Calculated band gap and mean nearest-neighbour distance of crystals of space group C2

The table below lists the band gap and mean nearest-neighbour distance of 12 crystals of space group C2, which I calculated with PBE+D3(BJ) in CP2K.

| crystal | band gap (eV) | mean nearest-neighbour distance (Å) |
|---|---|---|
| GeSnSe2S2 | 1.35 | 2.329 |
| AlB5P3N3 | 1.23 | 1.606 |
| SeS2 | 1.23 | 2.151 |
| AlB5As3N3 | 0.99 | 1.636 |
| Se2S | 0.85 | 2.291 |
| InB5Sb3N3 | 0.48 | 1.729 |
| AlPTe2S2 | 0.39 | 2.256 |
| Bi4S3O3 | 0.38 | 2.422 |
| InTlTe5 | 0.29 | 2.895 |
| Sn9Pb | 0.00 | 3.054 |
| Ga2In4SbAs5 | 0.00 | 2.587 |
| Ga2In4As5P | 0.00 | 2.536 |

I find the largest mean nearest-neighbour distance for Sn9Pb, at 3.054 Å, and the smallest for AlB5P3N3, at 1.606 Å. If I compare two crystals from the table, the one with the larger band gap more often than not has the smaller mean nearest-neighbour distance. Compare GeSnSe2S2 and InB5Sb3N3. The band gap is 1.35 eV for GeSnSe2S2 and 0.48 eV for InB5Sb3N3, the mean nearest-neighbour distance 2.329 Å and 1.729 Å. Here the crystal with the larger band gap has the larger mean nearest-neighbour distance, contrary to the trend.